A table of maximum atomic spin moment, band gap on the k-point mesh and volume per atom for crystals of space group C2/m

I calculated the maximum atomic spin moment, band gap on the k-point mesh and volume per atom of 7 crystals of space group C2/m with PBE+U. The program used was VASP 6.6.1. The results are collected in the table. Zero stands for any gap under 0.1 eV.

| crystal | max. spin moment of an atom (μB) | gap on the k-point mesh (eV) | volume per atom (Å³) |
|---|---|---|---|
| LiHf2NiF11 | 1.9 | 6.2 | 13.55 |
| Na2NiF5 | 2.3 | 2.4 | 12.85 |
| RbK7Co2O6 | 2.6 | 0.7 | 22.05 |
| MnSnPbO5 | 3.1 | 0.8 | 15.55 |
| CsNa7Fe2O6 | 3.7 | 1.2 | 17.00 |
| LiZr2MnF11 | 4.7 | 4.2 | 14.50 |
| Eu2Zn2As3 | 6.7 | 0.0 | 23.91 |

When the band gap on the k-point mesh is larger, the volume per atom is usually smaller. Comparing LiHf2NiF11 and Na2NiF5 shows an exception. The band gap on the k-point mesh is larger for LiHf2NiF11 (6.2 eV) than for Na2NiF5 (2.4 eV). The volume per atom, however, is larger for LiHf2NiF11 (13.55 Å³) than for Na2NiF5 (12.85 Å³). I split the table into two groups. The 3 crystals that contain fluorine have a mean volume per atom of 13.63 Å³. For the rest, the mean is 19.63 Å³. The table spans values of the volume per atom from 12.85 Å³ to 23.91 Å³. The top value is found for Eu2Zn2As3. The bottom value is found for Na2NiF5.